Computed values of maximum atomic spin moment and maximum gap near the Fermi level in point defects in crystals that contain gallium

Each row of the table is one of 6 point defects in crystals that contain gallium. The columns hold maximum atomic spin moment and maximum gap near the Fermi level. These were obtained from calculations with PBEsol+D3(BJ) in SIESTA 5.4.2. The structures used here come from a prior relaxation with PBEsol.

| crystal | crystal structure | defect | max. spin moment of an atom (μB) | max. gap near the Fermi level (eV) |
|---|---|---|---|---|
| GaSe | – | Ga-on-Se antisite, sheet, cell of 36 atoms | 0.3 | 0.928 |
| LiGaSe2 | Pna2_1 | Br-doped, cell of 32 atoms | 0.3 | 1.694 |
| AlGaO3 | R32 | Al vacancy, cell of 39 atoms | 0.4 | 3.740 |
| GaAlN2 | Pmn2_1 | C-doped, cell of 32 atoms | 0.4 | 2.524 |
| Cs2LiGaF6 | P-3m1 | F vacancy, cell of 29 atoms | 0.5 | 3.948 |
| Zn2AlGa3O8 | R-3m | Zn vacancy, cell of 27 atoms | 0.5 | 2.736 |

Of all crystals in the table, the F vacancy in Cs2LiGaF6 has the largest maximum gap near the Fermi level, with 3.948 eV. The Ga-on-Se antisite in GaSe has the smallest, with 0.928 eV. As a rule, the maximum gap near the Fermi level is larger in crystals whose maximum atomic spin moment is larger. The Zn vacancy in Zn2AlGa3O8 and the Al vacancy in AlGaO3 are an example of an exception. Although the maximum atomic spin moment of the Zn vacancy in Zn2AlGa3O8 is larger, at 0.5 μB against 0.4 μB, its maximum gap near the Fermi level is smaller, at 2.736 eV against 3.740 eV.